### Calculated volume per atom and density for crystals that contain indium

SevenNet-0 calculations in SevenNet 0.13.0 supplied the volume per atom and density of the 9 crystals that contain indium in the following table. Unlike the other quantities, the mean atomic mass requires no calculation beyond the formula. These results do not indicate which of the crystals can be prepared. Some of them have so far existed only on paper.

```
crystal      structure  volume per atom (Å³)  density (g/cm³)  mean atomic mass (u)
Al2InBN4            Pm                  10.7             4.57                 29.45
In2Au3Pd3Sn       P3m1                  19.8            11.73                139.84
Al2GaInO6           Pm                  11.1             5.00                 33.45
Sc3InN4          Pm-3m                  11.9             5.34                 38.21
InAg2IN2         I-4m2                  18.2             7.38                 80.91
In2CuSnO6        P-6m2                  13.0             6.51                 50.79
NbInSn2O6         Amm2                  15.5             5.81                 54.11
TiIn3O6             R3                  12.8             6.35                 48.83
Sc4InB2N7           Cm                  12.1             4.08                 29.59
```

The mean atomic mass and the volume per atom broadly go together: crystals whose mean atomic mass is higher mostly have a larger volume per atom. A departure from this is found for Al2GaInO6 and Sc4InB2N7. Although the mean atomic mass of Al2GaInO6 is higher (33.45 u versus 29.59 u), its volume per atom is smaller (11.1 Å³ versus 12.1 Å³). Dividing the table by whether the crystals contain tin gives a mean volume per atom of 16.1 Å³ for the 3 that do and 12.8 Å³ for those that do not. The largest volume per atom belongs to In2Au3Pd3Sn (19.8 Å³) and the smallest to Al2InBN4 (10.7 Å³).